We calculated the elastic constant C11, minimum optical phonon frequency, elastic constant C44 and Poisson's ratio of 13 crystals of space group Fm-3m with EAM. The runs were done in LAMMPS 22 Jul 2025. The table shows the results.

\begin{tabular}{lrrrr}
\hline
crystal & C11 (GPa) & min. optical phonon at Γ (cm⁻¹) & C44 (GPa) & Poisson's ratio \\
\hline
FeNi7 & 224 & 127.22 & 122.31 & 0.3014 \\
Mg7Zr & 67 & 94.69 & 36.56 & 0.3102 \\
Ni7Au & 222 & 92.68 & 100.62 & 0.3188 \\
FeNi6Pt & 242 & 90.13 & 118.31 & 0.3330 \\
AlAg7 & 121 & 63.38 & 45.30 & 0.3611 \\
Al7Ag & 117 & 85.50 & 30.92 & 0.3627 \\
Cu7Pd & 146 & 76.99 & 61.22 & 0.3718 \\
Fe7Cu & 115 & 92.19 & 79.14 & 0.3757 \\
Cu7Au & 123 & 60.54 & 51.22 & 0.3878 \\
CuAu7 & 189 & 44.48 & 49.50 & 0.4078 \\
AuPt7 & 317 & 61.45 & 65.67 & 0.4079 \\
Au7Pd & 192 & 51.72 & 46.42 & 0.4157 \\
Au7Pt & 187 & 46.36 & 42.92 & 0.4197 \\
\hline
\end{tabular}

The Poisson's ratio is highest for Au7Pt (0.4197) and lowest for FeNi7 (0.3014). Crystals with a higher Poisson's ratio mostly have a lower minimum optical phonon frequency. One exception is Fe7Cu. It has a higher Poisson's ratio than AlAg7 (0.3757 against 0.3611), but a higher minimum optical phonon frequency (92.19 cm⁻¹ against 63.38 cm⁻¹). Split the table into the 3 crystals that contain nickel and the rest. The mean Poisson's ratio is 0.3177 for the first group and 0.3820 for the second.